## Calculated Fermi velocity, volume per atom, maximum zone-centre phonon frequency without LO shift and density of crystals that contain titanium

This table collects calculated Fermi velocity, volume per atom, maximum zone-centre phonon frequency without LO shift and density for 6 crystals that contain titanium, obtained with AM05 as implemented in VASP 6.6.1.

```
crystal,structure,mean Fermi velocity (×10⁵ m/s),volume per atom (Å³),"max. phonon at Γ, no LO shift (cm⁻¹)",density (g/cm³)
TiFe,CsCl type,4.55,12.37,254.9,7.0
TiTaNb2,P4mm,3.84,17.32,233.7,9.9
TiAlNiCu,F-43m,3.10,12.76,316.3,6.4
TiGe,NiAs type,2.94,17.36,322.8,5.8
TiSn,NiAs type,2.46,21.33,278.4,6.5
TiNiSb,half-Heusler,2.30,16.83,227.7,7.5
```

Among these crystals, the highest density belongs to TiTaNb2, at 9.9 g/cm³, and the lowest to TiGe, at 5.8 g/cm³. There is a tendency for the density to be lower where the maximum zone-centre phonon frequency without LO shift is higher. For TiTaNb2 and TiNiSb, the tendency is reversed. Although TiTaNb2 has the higher maximum zone-centre phonon frequency without LO shift (233.7 cm⁻¹ against 227.7 cm⁻¹), its density of 9.9 g/cm³ is higher than that of TiNiSb, 7.5 g/cm³.